### Crystals of space group P31m and their shear modulus and transverse speed of sound

Calculations with PBEsol, run in VASP 6.6.1, provide the shear modulus and transverse speed of sound of the 9 crystals of space group P31m listed below.

```
crystal,shear modulus (GPa),transverse speed of sound (km/s)
CdHg5Se6,13.9,1.353
Mg3Zn2CdTe6,14.5,1.748
Hg6TeS5,14.8,1.389
Cd6TeS5,16.4,1.798
Mg3Zn3TeSe5,18.1,2.043
MgZn3Cd2O6,30.6,2.324
Zn6TeS5,31.4,2.615
Al3Ga3SbAs3P2,40.5,3.086
GeSn5C6,97.5,3.805
```

The extremes of the transverse speed of sound in this set are GeSn5C6, at 3.805 km/s, and CdHg5Se6, at 1.353 km/s, the former being the highest and the latter the lowest. As a rule, those crystals whose transverse speed of sound is higher also have a shear modulus that is higher.

An exception is Mg3Zn2CdTe6 compared with Hg6TeS5. Its transverse speed of sound is higher: 1.748 km/s versus 1.389 km/s. Its shear modulus is lower: 14.5 GPa versus 14.8 GPa. The sequence Zn6TeS5 2.615 km/s, Cd6TeS5 1.798 km/s, Hg6TeS5 1.389 km/s shows the transverse speed of sound shrinking with each step down the group.

Whether each of these crystals can actually be made is not settled by such calculations, and some are known only on paper.